Here we compare 12 crystals of space group C2/m by their density, shear modulus, Poisson's ratio and longitudinal speed of sound. Every value comes from a PET-OMat-S calculation in UPET.

```
crystal       density (g/cm³)  shear modulus (GPa)  Poisson's ratio  longitudinal speed of sound (km/s)
Fe3Ni2Pd                 8.91                   61           0.3278                               5.177
Nb5Te2S2                 7.43                   60           0.2607                               5.004
Ti3NbMn4                 6.98                   64           0.3346                               6.088
Mg2TiMnPt2O8             6.32                   39           0.3494                               5.160
CrCo2CuO4                5.86                   47           0.3633                               6.116
Ge6Te3Se2S               5.70                   32           0.2416                               4.042
Cs3LaLu2S6               5.02                   23           0.2586                               3.766
Ba5SeS4                  4.32                   23           0.2560                               4.059
Sc5Al3N8                 4.16                  140           0.2253                               9.740
CsLi2AuS2                3.47                    5           0.2750                               2.237
SiC                      3.02                  147           0.1849                              11.185
Mg                       1.78                   18           0.2536                               5.487
```

Where the density is higher, the Poisson's ratio tends to be higher too. With a density of 5.70 g/cm³, Ge6Te3Se2S outranks CsLi2AuS2 at 3.47 g/cm³. Its Poisson's ratio, however, comes out lower: 0.2416 for Ge6Te3Se2S against 0.2750 for CsLi2AuS2. Between Mg, at 1.78 g/cm³, and Fe3Ni2Pd, at 8.91 g/cm³, lie the densities of all the other crystals.